Minimum direct gap, effective electron mass and effective hole mass for a set of crystals that contain indium

This section reports minimum direct gap, effective electron mass and effective hole mass of 9 crystals that contain indium, computed with LDA in CP2K. The calculations were performed on structures previously relaxed with r2SCAN.

```json
[
  {"crystal": "ScIn3N4", "structure": "Pm", "minimum direct gap (eV)": 0.7, "electron mass (mₑ)": 0.137, "hole mass (mₑ)": 0.314},
  {"crystal": "ScAlIn2N4", "structure": "C2/m", "minimum direct gap (eV)": 1.7, "electron mass (mₑ)": 0.189, "hole mass (mₑ)": 0.465},
  {"crystal": "ScGa2In3N6", "structure": "C2/m", "minimum direct gap (eV)": 1.4, "electron mass (mₑ)": 0.141, "hole mass (mₑ)": 0.593},
  {"crystal": "In2BN3", "structure": "P6_3mc", "minimum direct gap (eV)": 0.5, "electron mass (mₑ)": 0.090, "hole mass (mₑ)": 0.201},
  {"crystal": "ScIn5N6", "structure": "P3m1", "minimum direct gap (eV)": 0.3, "electron mass (mₑ)": 0.068, "hole mass (mₑ)": 0.203},
  {"crystal": "ScIn2N3", "structure": "P3m1", "minimum direct gap (eV)": 0.7, "electron mass (mₑ)": 0.141, "hole mass (mₑ)": 0.417},
  {"crystal": "CsInCl2", "structure": "Cmcm", "minimum direct gap (eV)": 1.6, "electron mass (mₑ)": 0.772, "hole mass (mₑ)": 0.618},
  {"crystal": "Al3GaInP5", "structure": "R3m", "minimum direct gap (eV)": 1.2, "electron mass (mₑ)": 0.352, "hole mass (mₑ)": 0.308},
  {"crystal": "Al2Ga2InN5", "structure": "Imm2", "minimum direct gap (eV)": 1.5, "electron mass (mₑ)": 0.201, "hole mass (mₑ)": 0.527}
]
```

The minimum direct gap and the effective hole mass broadly rise together: a larger minimum direct gap usually comes with a larger effective hole mass. ScAlIn2N4 and ScGa2In3N6 do not follow this tendency. ScAlIn2N4 has the larger minimum direct gap (1.7 eV against 1.4 eV), but its effective hole mass (0.465 mₑ) is smaller than that of ScGa2In3N6 (0.593 mₑ). ScAlIn2N4 has the largest minimum direct gap in this set (1.7 eV). The smallest value is that of ScIn5N6 (0.3 eV). Averaged over the 3 crystals that contain aluminium, the minimum direct gap is 1.5 eV, against 0.9 eV for the remaining crystals.